Table of volume per atom, density of states near the Fermi level and density: crystals that contain hafnium

We ran PBEsol calculations in Quantum ESPRESSO for 13 crystals that contain hafnium, and the table shows the resulting volume per atom, density of states near the Fermi level and density. Unlike the other columns, the mean atomic mass is worked out from the formula alone.

| crystal | volume per atom (Å³) | DOS within 0.2 eV of the Fermi level (states/eV per atom) | mean atomic mass (u) | density (g/cm³) |
|---|---|---|---|---|
| HfTi5Ga4 (P4/m) | 16.3 | 1.07 | 70 | 7.1 |
| Hf3Mo3Sn2 (R32) | 18.3 | 0.98 | 133 | 12.0 |
| HfTaNbRu3 (P4mm) | 15.8 | 0.84 | 126 | 13.2 |
| Hf2Ti2VN5 (I4/mmm) | 10.1 | 0.48 | 57 | 9.4 |
| Hf2Mo3N5 (I4/mmm) | 10.5 | 0.46 | 71 | 11.3 |
| HfNbN2 (P4/mmm) | 10.9 | 0.42 | 75 | 11.4 |
| HfNbCrN3 (P3m1) | 10.1 | 0.36 | 61 | 10.0 |
| Hf3Nb2N5 (R-3m) | 11.0 | 0.35 | 79 | 11.9 |
| HfNb4N5 (Immm) | 10.7 | 0.35 | 62 | 9.6 |
| Hf4TiN5 (I4/mmm) | 11.0 | 0.34 | 83 | 12.5 |
| HfTa2C3 (P-3m1) | 11.3 | 0.27 | 96 | 14.1 |
| Zr3HfSi4 (Pm) | 17.1 | 0.26 | 71 | 6.8 |
| Zr2Hf2CN3 (P3m1) | 11.8 | 0.26 | 74 | 10.4 |

As a rule of thumb for this set, the higher the density, the higher the mean atomic mass, with some exceptions. One exception is HfNbCrN3. Its density is higher than that of Zr3HfSi4 (10.0 g/cm³ against 6.8 g/cm³), yet its mean atomic mass is lower (61 u against 71 u). The density of Zr3HfSi4 is lower than that of HfNbCrN3 even though its atoms are heavier. The reason is the volume per atom, which is 17.1 Å³ for Zr3HfSi4 and 10.1 Å³ for HfNbCrN3. Similar density does not guarantee similar mean atomic mass: Hf3Mo3Sn2 has 12.0 g/cm³ and 133 u, while Hf3Nb2N5 has 11.9 g/cm³ and 79 u. At the upper end of the density range is HfTa2C3, with 14.1 g/cm³. At the lower end is Zr3HfSi4, with 6.8 g/cm³.